Density and volume per atom of crystals that contain sulfur

The table lists the density and volume per atom of 10 crystals that contain sulfur, as calculated with PBE in VASP 6.6.1. The mean atomic mass is not a calculated result but follows from the formula. Volumes from PBE are usually slightly larger than measured ones, and densities are correspondingly slightly too low.

| crystal | structure | mean atomic mass (u) | density (g/cm³) | volume per atom (Å³) |
|---|---|---|---|---|
| BaS | NiAs type | 84.7 | 4.149 | 33.9 |
| Mg2TeS | R3m | 52.1 | 3.056 | 28.3 |
| SnPb5S6 | P-3m1 | 112.3 | 6.961 | 26.8 |
| SbS2 | Pnnm | 62.0 | 4.097 | 25.1 |
| SbS | I4/mmm | 76.9 | 5.295 | 24.1 |
| Mg4S | Pm-3m | 25.9 | 1.802 | 23.8 |
| ZrInS3 | cubic perovskite | 60.4 | 4.264 | 23.5 |
| Mg2BeS3 | P-4m2 | 25.6 | 1.917 | 22.2 |
| MgBe2SeS2 | P-4m2 | 30.9 | 2.876 | 17.8 |
| BeS | P4mm | 20.5 | 1.948 | 17.5 |

Among the crystals listed, the density is highest for SnPb5S6 at 6.961 g/cm³ and lowest for Mg4S at 1.802 g/cm³. Crystals with a higher mean atomic mass tend to have a higher density as well. An exception is Mg4S: its mean atomic mass is higher than that of BeS (25.9 u against 20.5 u), yet its density is lower (1.802 g/cm³ against 1.948 g/cm³). Although the atoms of Mg4S are heavier on average than those of BeS, its density is lower. The atoms of Mg4S take up more room: 23.8 Å³ per atom, against 17.5 Å³.